### Crystals that contain scandium: band gaps

Calculations with G0W0@r2SCAN, run in VASP, provide the band gaps of the 12 crystals that contain scandium in the table below. HSE06 provides the relaxed crystal structures that these calculations start from. The calculations do not produce the mean atomic mass. It follows from the formula.

```
crystal,band gap (eV),mean atomic mass (u)
ScGaO3 (Pmn2_1),5.33,33
ScTiO3 (Pmn2_1),0.57,28
YSc2Cu3O6 (C2/m),3.47,39
BaSrScSbO6 (R3),6.17,49
Y2ScCu3O6 (C2/m),3.55,42
Sc3In3WO12 (R3),4.72,45
CuScO2 (R-3m),3.43,35
ScTaO4 (P2/c),6.10,48
YScO3 (Pmn2_1),3.91,36
La2ScGaO6 (C2/m),5.71,49
BaSrScNbO6 (R3),4.65,46
ScBN2 (P3m1),3.11,21
```

In most cases, a crystal with a larger band gap also shows a higher mean atomic mass. ScGaO3 runs against this tendency: its band gap is larger than that of Y2ScCu3O6 (5.33 eV against 3.55 eV), yet its mean atomic mass is lower (33 u against 42 u). The smallest band gap belongs to ScTiO3 (0.57 eV), the largest band gap to BaSrScSbO6 (6.17 eV).